### Calculated mean nearest-neighbour distance and surface energy of films with (0001) faces

Values of mean nearest-neighbour distance and surface energy are given for 13 films with (0001) faces. They were obtained from EAM calculations run in LAMMPS 22 Jul 2025.

```
crystal       crystal structure    film  mean nearest-neighbour distance (Å)  surface energy (J/m²)
ReW4(0001)                 R-3m   9.1 Å                               2.6642                   3.06
WMo3(0001)                 R-3m   5.5 Å                               2.6407                   2.91
Fe3Ni2(0001)               R-3m   4.0 Å                               2.3800                   2.16
TaCo3(0001)                R-3m  10.3 Å                               2.5351                   2.04
Cu(0001)                    hcp   6.4 Å                               2.5343                   1.84
Zr(0001)                 P6/mmm  11.5 Å                               3.0020                   1.68
Ni(0001)                    hcp  16.3 Å                               2.4823                   1.43
CuAu2(0001)               P-3m1  13.2 Å                               2.6821                   1.01
Ag3Au(0001)            P6_3/mmc   4.8 Å                               2.7605                   0.93
Ag(0001)                    hcp   7.3 Å                               2.8686                   0.91
Au(0001)                    hcp  12.2 Å                               2.8186                   0.78
MgAl2(0001)           CdI2 type  14.3 Å                               2.9183                   0.62
Mg(0001)                   R-3m   5.2 Å                               3.1159                   0.35
```

The surface energy ranges from 0.35 J/m² for Mg(0001) to 3.06 J/m² for ReW4(0001). Crystals with a larger mean nearest-neighbour distance tend to have a lower surface energy. An exception is ReW4(0001): its mean nearest-neighbour distance is larger than that of Ni(0001) (2.6642 Å against 2.4823 Å), yet its surface energy is higher (3.06 J/m² against 1.43 J/m²). Another exception concerns Zr(0001) and Ag3Au(0001). Although Zr(0001) has a larger mean nearest-neighbour distance than Ag3Au(0001) (3.0020 Å against 2.7605 Å), its surface energy is higher: 1.68 J/m² against 0.93 J/m². ReW4(0001) (mean nearest-neighbour distance 2.6642 Å) and CuAu2(0001) (mean nearest-neighbour distance 2.6821 Å) are nearly equal in mean nearest-neighbour distance but not in surface energy, which is 3.06 J/m² for ReW4(0001) and 1.01 J/m² for CuAu2(0001).